## Calculated refractive index and band gap of crystals of space group Fm-3m

Calculations with LDA in Quantum ESPRESSO gave the refractive index and band gap of the 10 crystals of space group Fm-3m shown below. The geometries come from an earlier relaxation with PBEsol. Unlike the other columns, the mean atomic mass requires no calculation, only the formula. Measured band gaps are usually larger than those obtained with LDA.

| crystal | mean atomic mass (u) | long-wavelength refractive index | band gap (eV) |
|---|---|---|---|
| Rb2SiF6 | 34.78 | 1.404 | 7.03 |
| Cs2SiF6 | 45.32 | 1.440 | 7.02 |
| Cs3AlF6 | 53.97 | 1.530 | 6.31 |
| Cs2NaLaCl6 | 64.04 | 1.683 | 4.98 |
| Cs2NaYCl6 | 59.04 | 1.700 | 4.93 |
| Cs2GeCl6 | 61.24 | 1.747 | 2.00 |
| Cs2LiLaCl6 | 62.44 | 1.749 | 4.82 |
| Cs2PtCl6 | 74.84 | 1.816 | 1.87 |
| CsKCd2Cl6 | 60.95 | 1.885 | 1.48 |
| Sr2ZrTiO6 | 41.03 | 2.303 | 2.41 |

Rb2SiF6 shows the largest band gap of the set, 7.03 eV, and CsKCd2Cl6 the smallest, 1.48 eV. The band gap and the refractive index broadly move in opposite directions across the table.

An exception is Sr2ZrTiO6. With a larger band gap than Cs2PtCl6 (2.41 eV and 1.87 eV), it has the higher refractive index (2.303 and 1.816). Crystals that contain fluorine, 3 in number, show a mean band gap of 6.79 eV, while the others show 3.21 eV.